### Films that contain iron and their work function and net spin moment per atom

For 9 films that contain iron, the work function and net spin moment per atom were calculated with LDA, using VASP, and the results are collected in the following table. The crystal structures had been relaxed with PBEsol before these calculations.

| crystal | crystal structure | film | work function (eV) | net moment per atom (μB) |
|---|---|---|---|---|
| VFe(110) | CsCl type | 6.0 Å | 4.83 | 0.0 |
| Fe4Sn3Pb(10-11) | – | 8 Å, Pb at the surface | 4.43 | 1.0 |
| RbFeS2(001) | C2/c | 4.8 Å | 4.69 | 0.7 |
| Fe2TeSe(100) | Pmmn | 7.8 Å | 4.72 | 0.5 |
| Fe3Sn(0001) | P6_3/mmc | 8.5 Å | 4.85 | 1.6 |
| FeRh(110) | CsCl type | 8.4 Å | 5.19 | 2.1 |
| FeGe(10-10) | P6/mmm | 15.6 Å | 4.81 | 0.6 |
| Fe3Ge(0001) | P6_3/mmc | 8.3 Å | 5.03 | 1.5 |
| FeCo(010) | Cmmm | 6.0 Å | 5.25 | 2.1 |

Of the crystals listed, FeCo(010) has the largest work function, 5.25 eV, and Fe4Sn3Pb(10-11) the smallest, 4.43 eV. A tendency can be seen in the table: a larger net spin moment per atom mostly comes with a larger work function. An exception is Fe4Sn3Pb(10-11). Its net spin moment per atom of 1.0 μB exceeds the 0.0 μB of VFe(110), but its work function, 4.43 eV, is smaller than that of VFe(110), 4.83 eV.